Calculated volume per atom, density and minimum direct gap of crystals of space group P6_3/mmc

For 11 crystals of space group P6_3/mmc, the volume per atom, density and minimum direct gap were calculated with LDA using Quantum ESPRESSO, and the results are collected in the table below. Unlike the other columns, the mean atomic mass is not calculated but is determined by the formula alone.

| crystal | mean atomic mass (u) | volume per atom (Å³) | density (g/cm³) | minimum direct gap (eV) |
|---|---|---|---|---|
| NaF | 20.99 | 14.08 | 2.5 | 5.498 |
| NaLiO | 15.31 | 9.88 | 2.6 | 3.385 |
| SnClF | 57.72 | 29.74 | 3.2 | 2.282 |
| Li3Sb | 35.65 | 18.32 | 3.2 | 1.921 |
| NaBeAs | 35.64 | 17.67 | 3.3 | 1.498 |
| Rb2Te | 99.51 | 38.21 | 4.3 | 1.432 |
| KCuTe | 76.75 | 26.54 | 4.8 | 0.738 |
| Cs2Te | 131.14 | 42.93 | 5.1 | 1.770 |
| YCuO2 | 46.11 | 14.63 | 5.2 | 2.775 |
| YAgO2 | 57.19 | 15.69 | 6.1 | 2.996 |
| WS2 | 82.65 | 17.16 | 8.0 | 1.874 |

The volume per atom ranges from 9.88 Å³ for NaLiO to 42.93 Å³ for Cs2Te. Crystals with a larger volume per atom tend to have a higher mean atomic mass as well, although the relation is not strict. The tendency does not hold for SnClF and WS2. The volume per atom is 29.74 Å³ for SnClF and 17.16 Å³ for WS2, but the mean atomic mass of SnClF, 57.72 u, is lower than the 82.65 u of WS2. Averaged over the 3 crystals that contain tellurium, the volume per atom is 35.89 Å³. For the others, the mean is 17.15 Å³.

LDA usually gives volumes slightly smaller than measured ones, and therefore densities that are slightly too high.